Table of density of states near the Fermi level and formation energy for crystals that contain silicon

We computed the density of states near the Fermi level and formation energy of 8 crystals that contain silicon with TPSS in VASP. The values are listed below.

```
crystal,DOS within 0.2 eV of the Fermi level (states/eV per atom),formation energy (eV/atom)
TaRu3Si2 (P4/mmm),0.543,-0.6050
TiNbSi2Ge2 (F222),0.282,-0.5164
Ti2PdPtSi4 (Pm),0.280,-0.5058
BaSi2 (CdI2 type),0.346,-0.4097
TaSi2C3 (P3m1),0.392,-0.0709
SiSnAs2 (I-42d),0.088,0.0628
Au3Si (Fm-3m),0.182,0.1587
Si2Ge2SnC (Imm2),0.237,0.3472
```

Among the crystals in the table, Si2Ge2SnC has the highest formation energy (0.3472 eV/atom) and TaRu3Si2 has the lowest formation energy (-0.6050 eV/atom). Looking down the table, one sees that the formation energy mostly runs opposite to the density of states near the Fermi level: crystals with a higher density of states near the Fermi level usually have a lower formation energy. TaSi2C3 is an exception to this trend: its density of states near the Fermi level is higher than that of TiNbSi2Ge2 (0.392 states/eV per atom against 0.282 states/eV per atom), yet its formation energy is higher (-0.0709 eV/atom against -0.5164 eV/atom).